This table covers 13 films that contain oxygen. For each of them it gives the band gap and electron affinity. The values come from TPSS calculations run in VASP 6.6.1. Structures were not relaxed in this step. They had been relaxed beforehand with PBE.

| crystal | crystal structure | film | band gap (eV) | electron affinity (eV) |
|---|---|---|---|---|
| TaSi2BiO8(100) | I-4m2 | 10.3 Å | 2.44 | 4.177 |
| ZnO(110) | zinc blende | 9.8 Å | 1.22 | 4.705 |
| Al2O3(100) | C2/m | 17.4 Å | 4.34 | 2.516 |
| LaNbO4(001) | I4_1/a | 11.7 Å | 3.97 | 2.936 |
| Zr2TiO6(010) | – | 8 Å, Ti at the surface | 2.47 | 2.554 |
| Zr2HfO6(010) | – | 8 Å, Hf at the surface | 2.16 | 1.639 |
| MgO(10-10) | wurtzite | 11.5 Å | 2.95 | 2.426 |
| LiBiO3(11-20) | R-3c | 8.2 Å | 0.27 | 6.987 |
| In2Ge2O7(110) | C2/m | 16.0 Å | 1.63 | 5.778 |
| LiTaO3(11-20) | R3c | 10.4 Å | 3.55 | 3.112 |
| TiZnO3(0001) | R-3 | 4.7 Å | 2.98 | 3.001 |
| MgSiO3(0001) | R-3 | 9.1 Å | 4.22 | 0.889 |
| TiSiO4(100) | Cmmm | 12.6 Å | 1.42 | 6.219 |

The band gap ranges from 0.27 eV for LiBiO3(11-20) to 4.34 eV for Al2O3(100). The band gap and the electron affinity tend to move in opposite directions. This holds for most entries. An exception appears with LiTaO3(11-20) and Zr2HfO6(010). With 3.55 eV, LiTaO3(11-20) has the larger band gap, while Zr2HfO6(010) has 2.16 eV. The electron affinity of LiTaO3(11-20), 3.112 eV, is larger than the 1.639 eV of Zr2HfO6(010). A further counterexample is LaNbO4(001) compared with MgO(10-10). The band gap of LaNbO4(001) is 3.97 eV. The band gap of MgO(10-10) is 2.95 eV. Even so, the electron affinity of LaNbO4(001) is larger: 2.936 eV for LaNbO4(001) against 2.426 eV for MgO(10-10).